This table holds calculated values of lattice parameter a, density of states at the Fermi level and density for 6 crystals with the wurtzite structure. The calculations used PBEsol and were run in VASP.

| crystal | a (Å) | DOS at the Fermi level (states/eV per atom) | density (g/cm³) |
|---|---|---|---|
| LuSe | 3.97 | 1.439 | 7.5 |
| CuO | 3.08 | 1.142 | 6.0 |
| HfN | 3.46 | 0.698 | 11.1 |
| GaSn | 4.03 | 0.405 | 5.7 |
| TaN | 3.12 | 0.229 | 12.6 |
| GeSn | 4.31 | 0.026 | 5.6 |

No crystal in the table exceeds the lattice parameter a of GeSn, and none falls below that of CuO. The table shows a tendency for the lattice parameter a to drop as the density rises. An exception appears between HfN (density 11.1 g/cm³, lattice parameter a 3.46 Å) and CuO (density 6.0 g/cm³, lattice parameter a 3.08 Å). The density is higher for HfN, but its lattice parameter a is larger.